Table: Young's modulus, density and Debye temperature of crystals of space group C222

Listed below are the Young's modulus, density and Debye temperature of 11 crystals of space group C222, as calculated with PET-OMat-S in UPET.

| crystal | Young's modulus (GPa) | density (g/cm³) | elastic Debye temperature (K) |
|---|---|---|---|
| CoNiSn8 | 73.7 | 7.7 | 226 |
| ZnCdHgSe3 | 48.3 | 6.1 | 190 |
| Hf3VSi8 | 233.6 | 7.3 | 479 |
| Zr2TiTaSi8 | 242.4 | 5.7 | 556 |
| TiNb2Si6 | 283.9 | 5.1 | 648 |
| V2Zn5Pt | 115.0 | 8.9 | 301 |
| Nb2CrSi6 | 295.8 | 5.4 | 649 |
| ZrTaV2Si8 | 269.2 | 5.8 | 592 |
| ZrHf3O8 | 142.0 | 7.3 | 368 |
| NiCu2Ru3Mo2 | 179.1 | 10.5 | 352 |
| Zr3HfO8 | 125.4 | 5.5 | 395 |

Crystals with a higher density mostly have a lower Debye temperature. NiCu2Ru3Mo2 and ZnCdHgSe3 go against this tendency. With a density of 10.5 g/cm³, NiCu2Ru3Mo2 is above ZnCdHgSe3 (6.1 g/cm³), while the Debye temperature of NiCu2Ru3Mo2, 352 K, is higher than that of ZnCdHgSe3, 190 K. The mean density is 5.9 g/cm³ for the 5 crystals that contain silicon and 7.7 g/cm³ for all others. NiCu2Ru3Mo2 has the highest density of all entries (10.5 g/cm³), while TiNb2Si6 has the lowest (5.1 g/cm³).